A table of 11 crystals of space group I-4 that contain phosphorus is given below, with the density, formation energy and band gap of each. These quantities were computed with HSE06, and VASP was used for the calculations.

```json
[
  {"crystal": "Ga4InSb4P", "density (g/cm³)": 5.4, "formation energy (eV/atom)": -0.26, "band gap (eV)": 0.863},
  {"crystal": "Cd2SnPbP4", "density (g/cm³)": 5.3, "formation energy (eV/atom)": -0.05, "band gap (eV)": 0.642},
  {"crystal": "Zn2GePbP4", "density (g/cm³)": 5.1, "formation energy (eV/atom)": -0.14, "band gap (eV)": 1.232},
  {"crystal": "ScZn2PN4", "density (g/cm³)": 4.8, "formation energy (eV/atom)": -0.84, "band gap (eV)": 3.397},
  {"crystal": "ZnAgPO4", "density (g/cm³)": 4.5, "formation energy (eV/atom)": -1.77, "band gap (eV)": 3.534},
  {"crystal": "Al4InSb4P", "density (g/cm³)": 4.4, "formation energy (eV/atom)": -0.33, "band gap (eV)": 1.782},
  {"crystal": "Zn2GeSnP4", "density (g/cm³)": 4.3, "formation energy (eV/atom)": -0.26, "band gap (eV)": 1.951},
  {"crystal": "ZnBeGeSnP4", "density (g/cm³)": 4.1, "formation energy (eV/atom)": -0.26, "band gap (eV)": 1.732},
  {"crystal": "Mg2SiPbP4", "density (g/cm³)": 3.6, "formation energy (eV/atom)": -0.32, "band gap (eV)": 1.644},
  {"crystal": "Ca2SiSnP4", "density (g/cm³)": 3.0, "formation energy (eV/atom)": -0.63, "band gap (eV)": 2.138},
  {"crystal": "Be2SiGeP4", "density (g/cm³)": 3.0, "formation energy (eV/atom)": -0.39, "band gap (eV)": 1.579}
]
```

The lowest formation energy in this set, -1.77 eV/atom, belongs to ZnAgPO4, and the highest formation energy, -0.05 eV/atom, belongs to Cd2SnPbP4. As a rule, crystals with a larger band gap are seen to have a lower formation energy, although there are exceptions. Not all crystals follow the trend, as Zn2GeSnP4 and Be2SiGeP4 show. The band gap is larger for Zn2GeSnP4 (1.951 eV versus 1.579 eV), but the formation energy of Zn2GeSnP4, -0.26 eV/atom, is higher than that of Be2SiGeP4, -0.39 eV/atom. A mean formation energy of -0.17 eV/atom is found for the 3 crystals that contain lead, and one of -0.59 eV/atom for all the others.